## Data set: maximum shift of a host atom and maximum atomic spin moment of point defects in crystals that contain iron

This table lists the maximum shift of a host atom and maximum atomic spin moment of 8 point defects in crystals that contain iron. We calculate all values with PBEsol in the unnamed code.

| crystal | crystal structure | defect | max. shift of a host atom (Å) | max. spin moment of an atom (μB) |
|---|---|---|---|---|
| FeNi | Fmmm | Ni vacancy (next to 7 Fe and 5 Ni), cell of 31 atoms | 0.079 | 2.69 |
| Fe8Co3Ni | Pm-3m | Fe-on-Co antisite, cell of 24 atoms | 0.001 | 2.70 |
| Cr2FeS4 | spinel | Cr vacancy, cell of 27 atoms | 0.157 | 2.79 |
| ZnFe2HgSb4 | P-3m1 | Zn-on-Hg antisite, cell of 48 atoms | 0.101 | 1.33 |
| Fe9CoPt2 | P2/m | Pt vacancy, cell of 23 atoms | 0.252 | 2.82 |
| CaFeSO | P6_3mc | Fe vacancy, cell of 31 atoms | 0.394 | 2.99 |
| InFe3O6 | R3 | Fe vacancy (site 1 of 3), cell of 39 atoms | 0.296 | 3.45 |
| LiLa2FeO6 | R-3 | Fe-on-La antisite, cell of 40 atoms | 0.505 | 3.83 |

The table's largest maximum atomic spin moment belongs to the Fe-on-La antisite in LiLa2FeO6 (3.83 μB), its smallest to the Zn-on-Hg antisite in ZnFe2HgSb4 (1.33 μB). The data show a tendency for the maximum shift of a host atom to follow the maximum atomic spin moment, so crystals with a larger maximum atomic spin moment mostly show a larger maximum shift of a host atom.

The Fe-on-Co antisite in Fe8Co3Ni and the Zn-on-Hg antisite in ZnFe2HgSb4 run against this tendency: the Fe-on-Co antisite in Fe8Co3Ni has the larger maximum atomic spin moment (2.70 μB against 1.33 μB), yet its maximum shift of a host atom is smaller (0.001 Å against 0.101 Å). For the 3 crystals that contain oxygen, the maximum atomic spin moment averages 3.42 μB, compared with 2.47 μB for the rest.